## Comparing minimum direct gaps across crystals that contain oxygen

Here we look at 12 crystals that contain oxygen. Their minimum direct gaps were calculated with PBE, using CP2K, and are given in the table. The structures we used were relaxed beforehand with a different method, PBEsol. We did not need any calculation for the mean atomic mass, because it comes straight from the formula.

```json
[
  {"crystal": "Mg4Ga2O7", "structure": "P6_3/mmc", "minimum direct gap (eV)": 2.712, "mean atomic mass (u)": 27},
  {"crystal": "YScAl2O6", "structure": "R32", "minimum direct gap (eV)": 4.079, "mean atomic mass (u)": 28},
  {"crystal": "ScNbO4", "structure": "P2/c", "minimum direct gap (eV)": 3.583, "mean atomic mass (u)": 34},
  {"crystal": "SrCaZrTiO6", "structure": "F-43m", "minimum direct gap (eV)": 2.510, "mean atomic mass (u)": 36},
  {"crystal": "V2Cd2O7", "structure": "C2/m", "minimum direct gap (eV)": 2.656, "mean atomic mass (u)": 40},
  {"crystal": "Sr2ZrTiO6", "structure": "P4/mcc", "minimum direct gap (eV)": 2.718, "mean atomic mass (u)": 41},
  {"crystal": "BaIn2Si2O8", "structure": "P-3", "minimum direct gap (eV)": 3.224, "mean atomic mass (u)": 42},
  {"crystal": "ScTaO4", "structure": "P2/c", "minimum direct gap (eV)": 4.195, "mean atomic mass (u)": 48},
  {"crystal": "SnO2", "structure": "Pa-3", "minimum direct gap (eV)": 0.816, "mean atomic mass (u)": 50},
  {"crystal": "KScHf2O6", "structure": "I-42m", "minimum direct gap (eV)": 3.245, "mean atomic mass (u)": 54},
  {"crystal": "Ba6SiGeO10", "structure": "I-42m", "minimum direct gap (eV)": 3.188, "mean atomic mass (u)": 60},
  {"crystal": "PbZrO3", "structure": "Amm2", "minimum direct gap (eV)": 2.865, "mean atomic mass (u)": 69}
]
```

In this table we could not see any clear relation between the mean atomic mass and the minimum direct gap. On average, the minimum direct gap is 3.776 eV for the 4 crystals that contain scandium and 2.586 eV for the rest.